Comparison of mean nearest-neighbour distance and surface energy across films that contain zirconium

For 17 films that contain zirconium, the mean nearest-neighbour distance and surface energy were calculated with SevenNet-l3i5, using SevenNet, and the results are collected in the following table.

```
crystal           crystal structure    film  mean nearest-neighbour distance (Å)  surface energy (J/m²)
ZrNbC2(11-20)                  R-3m   8.1 Å                               2.1906                   2.67
ZrSe2(100)                   Pca2_1  13.3 Å                               2.6338                   0.66
Zr2HfN3(001)                   Immm  14.6 Å                               2.2357                   2.14
ZrNi2Si2(100)                I4/mmm   5.6 Å                               2.3672                   1.77
ZrPtSi(010)                    Pnma   5.9 Å                               2.5398                   1.78
Zr2Co2SbP(11-20)                R3m   8.3 Å                               2.4709                   1.51
ZrAl3(100)                   I4/mmm  10.0 Å                               2.8289                   1.48
ZrTa2C3(001)                   Immm  19.3 Å                               2.2183                   2.95
ZrTiN(010)                     Cmmm  11.5 Å                               2.1489                   1.46
ZrTi2(11-20)                  P-6m2  11.7 Å                               2.7784                   1.23
ZrSiC2(11-20)                   R3m   9.9 Å                               1.9543                   0.79
Zr5CN4(110)                  I4/mmm   4.6 Å                               2.1732                   1.28
ZrTiSi2(010)                 Pmc2_1  10.4 Å                               2.5341                   2.05
ZrHfTiN3(010)                  Imm2   4.4 Å                               2.0604                   1.27
ZrO2(100)                  P4_2/mnm   9.8 Å                               2.0331                   1.06
Zr2InC(11-20)              P6_3/mmc   6.7 Å                               2.3822                   1.44
ZrN(001)                  rock salt   9.2 Å                               2.2151                   1.17
```

The surface energy and the mean nearest-neighbour distance appear to vary independently of each other in this set. The largest mean nearest-neighbour distance in the table is found for ZrAl3(100), at 2.8289 Å, and the smallest mean nearest-neighbour distance for ZrSiC2(11-20), at 1.9543 Å.